This table holds calculated lattice parameter a and band gap for 16 crystals of space group Fm-3m that contain oxygen. I ran the calculations in GPAW 26.7.0 at the PBEsol level.

| crystal | a (Å) | band gap (eV) |
|---|---|---|
| ZrV2PbO6 | 7.59 | 0.0 |
| TiAlBi2O6 | 7.70 | 0.0 |
| RbW2O6 | 7.76 | 0.0 |
| TiTaGe2O6 | 7.83 | 0.0 |
| Sr2TiSnO6 | 7.96 | 3.2 |
| Ba2TiTaO6 | 8.07 | 0.0 |
| Ba2ZnMoO6 | 8.07 | 2.2 |
| Sr2FeBiO6 | 8.11 | 0.0 |
| Rb2BiAsO6 | 8.13 | 0.0 |
| Sr2HfSnO6 | 8.17 | 4.0 |
| Sr2ZrSnO6 | 8.17 | 4.2 |
| Ba2ZrMoO6 | 8.19 | 0.0 |
| ZrHfSn2O6 | 8.23 | 1.7 |
| Ba2NaReO6 | 8.27 | 2.0 |
| Ba2NbSnO6 | 8.39 | 0.0 |
| In6IrSi2O8 | 10.01 | 0.0 |

There is no clear tendency linking the lattice parameter a with the band gap among these crystals. The band gap of Sr2ZrSnO6 is 4.2 eV and that of Ba2ZrMoO6 is 0.0 eV, although the lattice parameter a of the two hardly differs (8.17 Å and 8.19 Å).